## The electron affinity, band gap and ionisation energy of films that contain phosphorus

For 6 films that contain phosphorus, the table gives the electron affinity, band gap and ionisation energy. The values come from calculations with RPBE+D3, carried out in VASP 6.6.1. The structures used here come from an earlier relaxation with PBE.

| crystal | crystal structure | film | electron affinity (eV) | band gap (eV) | ionisation energy (eV) |
|---|---|---|---|---|---|
| K4BeAsP(11-20) | R3m | 14.2 Å | 2.174 | 0.461 | 2.635 |
| AlIn2As2P(010) | Cm | 6.3 Å | 4.449 | 0.667 | 5.116 |
| Al3In3Sb2AsP3(10-10) | P31m | 12.6 Å | 3.859 | 0.709 | 4.568 |
| AlInAsP(11-20) | R3m | 8.2 Å | 3.820 | 1.413 | 5.234 |
| Li3PSe4(100) | I-42m | 11.9 Å | 3.771 | 1.496 | 5.267 |
| Al3AsP2(11-20) | P3m1 | 3.9 Å | 3.626 | 2.210 | 5.835 |

The band gap is largest for Al3AsP2(11-20) (2.210 eV). It is smallest for K4BeAsP(11-20) (0.461 eV). On the whole, the crystals with the higher ionisation energy are also those with the larger band gap. AlIn2As2P(010) and Al3In3Sb2AsP3(10-10) form an exception. The ionisation energy of AlIn2As2P(010) (5.116 eV) is higher than that of Al3In3Sb2AsP3(10-10) (4.568 eV). Even so, the band gap of AlIn2As2P(010) (0.667 eV) is smaller than that of Al3In3Sb2AsP3(10-10) (0.709 eV).